For 10 point defects in crystals that contain carbon, the table gives the substitution energy and maximum gap near the Fermi level as calculated with PBEsol in Quantum ESPRESSO.

| crystal | crystal structure | defect | substitution energy (eV) | max. gap near the Fermi level (eV) |
|---|---|---|---|---|
| SiC | Cmc2_1 | N-doped, +2% biaxial strain in the (11-20) plane, cell of 32 atoms | -0.2 | 1.52 |
| MnCO3 | R-3c | Ga-doped, cell of 40 atoms | 1.3 | 0.81 |
| SrHfC3N6 | R3 | Sc-doped, cell of 44 atoms | 1.6 | 3.14 |
| CO2 | P3_121 | B-doped, cell of 27 atoms | -2.8 | 6.28 |
| Cs2LiIrC6N6 | Fm-3m | Rb-doped, cell of 32 atoms | 0.3 | 5.21 |
| GeC3O8 | C2 | Ga-doped, cell of 24 atoms | -1.5 | 4.22 |
| TiSiC2 | P3m1 | In-doped, cell of 36 atoms | 3.3 | 0.37 |
| MgAl2C2 | P-3m1 | Pb-doped, cell of 30 atoms | 5.4 | 0.99 |
| Si3SnC4 | P-43m | Al-doped, cell of 32 atoms | -0.9 | 1.58 |
| SiC5 | P3m1 | Al-doped, +0.75% biaxial strain in the (0001) plane, cell of 54 atoms | 2.8 | 0.83 |

With 5.4 eV, Pb-doped MgAl2C2 has the highest substitution energy of all, while the substitution energy of B-doped CO2, -2.8 eV, is the lowest in the table. As a tendency, the substitution energy is lower in those crystals whose maximum gap near the Fermi level is larger. Sc-doped SrHfC3N6 and N-doped SiC depart from this pattern. The maximum gap near the Fermi level is larger for Sc-doped SrHfC3N6 (3.14 eV) than for N-doped SiC (1.52 eV), yet the substitution energy of Sc-doped SrHfC3N6, at 1.6 eV, is higher than the -0.2 eV found for N-doped SiC. Taking the 3 crystals that contain oxygen as a group, their mean substitution energy is -1.0 eV, against 1.8 eV for all others.